Minimum direct gap, electron affinity and ionisation energy of films with (11-20) faces

The table below lists the minimum direct gap, electron affinity and ionisation energy of 13 films with (11-20) faces. All values were calculated with PBE0@PBE using GPAW 26.7.0. The crystal structures were relaxed beforehand with PBE, a different method from the one used for these values.

```
crystal              crystal structure                    film  minimum direct gap (eV)  electron affinity (eV)  ionisation energy (eV)
CsMgHCl2(11-20)                      –   7 Å, H at the surface                    5.895                    0.68                   6.577
NaYF4(11-20)                      R-3m                   3.9 Å                    9.494                    1.10                  10.510
BaHgO2(11-20)                     R-3m                   6.3 Å                    4.365                    1.46                   5.585
SrPbCl4(11-20)                       –  8 Å, Pb at the surface                    5.545                    2.13                   7.653
BaMg2P2(11-20)                   P-3m1                  11.0 Å                    2.698                    2.20                   4.768
Tl3ICl2(11-20)                   P-6m2                   6.9 Å                    3.955                    2.41                   6.367
Li2ZnCdP2(11-20)                   R3m                   8.4 Å                    2.455                    2.55                   5.006
MgSiN2(11-20)                     P3m1                   4.7 Å                    3.538                    2.90                   6.417
MgZnSe2(11-20)                    P3m1                   8.3 Å                    3.988                    3.12                   7.106
MgZnO2(11-20)                     R-3m                   7.6 Å                    3.251                    3.24                   6.496
Sr3Hg2PbCl12(11-20)                  –  8 Å, Hg at the surface                    4.302                    3.32                   7.584
Al8SbAs4P2N(11-20)                   –   8 Å, N at the surface                    2.616                    3.40                   5.962
AgBiAsI(11-20)                    P3m1                   8.5 Å                    1.812                    4.15                   5.851
```

The ionisation energy of NaYF4(11-20), 10.510 eV, is the highest in the table, while that of BaMg2P2(11-20), 4.768 eV, is the lowest. There is a tendency in the table for the minimum direct gap to be larger where the ionisation energy is higher. The tendency is not without exceptions. Compare MgZnO2(11-20) with BaHgO2(11-20): the ionisation energy of MgZnO2(11-20), 6.496 eV, is higher than the 5.585 eV of BaHgO2(11-20), and yet the minimum direct gap of MgZnO2(11-20), 3.251 eV, is smaller than that of BaHgO2(11-20), 4.365 eV. If we take the 3 crystals that contain phosphorus, their mean ionisation energy is 5.245 eV. For the remaining crystals it is 7.015 eV.